**Table of transverse speed of sound, lattice parameter a and minimum optical phonon frequency for crystals of space group Pm that contain selenium**

I ran Stillinger-Weber calculations in LAMMPS for 11 crystals of space group Pm that contain selenium. The table gives their transverse speed of sound, lattice parameter a and minimum optical phonon frequency.

```
crystal      transverse speed of sound (km/s)  a (Å)  min. optical phonon at Γ (cm⁻¹)
Zn7HgTe7Se                              1.908   7.47                               37
Zn2TeSe                                 2.404   7.26                               61
Zn6Te3Se2S                              2.477   7.21                               62
Zn5CdHg2Se8                             2.069   7.11                               41
Hg4Se3S                                 1.569   6.96                               47
Zn4Te3Se                                2.158   6.92                               66
ZnCd3Se4                                2.354   6.87                               73
Zn2Hg2Se3S                              1.950   6.73                               55
Zn2Cd2Se3S                              2.536   6.68                               79
Zn3HgSeS3                               2.253   6.47                               69
Zn3HgTe2Se2                             2.026   6.00                               52
```

Crystals with a higher transverse speed of sound mostly have a higher minimum optical phonon frequency as well. It is a tendency, not a strict rule. Zn2TeSe and Zn4Te3Se go against this. Zn2TeSe has the higher transverse speed of sound, 2.404 km/s against 2.158 km/s. Yet its minimum optical phonon frequency is lower, 61 cm⁻¹ against 66 cm⁻¹. Another exception is Zn6Te3Se2S compared with ZnCd3Se4. Zn6Te3Se2S has the higher transverse speed of sound, at 2.477 km/s against 2.354 km/s. Its minimum optical phonon frequency is nonetheless lower, at 62 cm⁻¹ against 73 cm⁻¹ for ZnCd3Se4. Zn2Cd2Se3S has the highest transverse speed of sound in the table, at 2.536 km/s. Hg4Se3S has the lowest, at 1.569 km/s. 6 crystals in the table contain mercury. Their mean transverse speed of sound is 1.962 km/s, against 2.386 km/s for the others.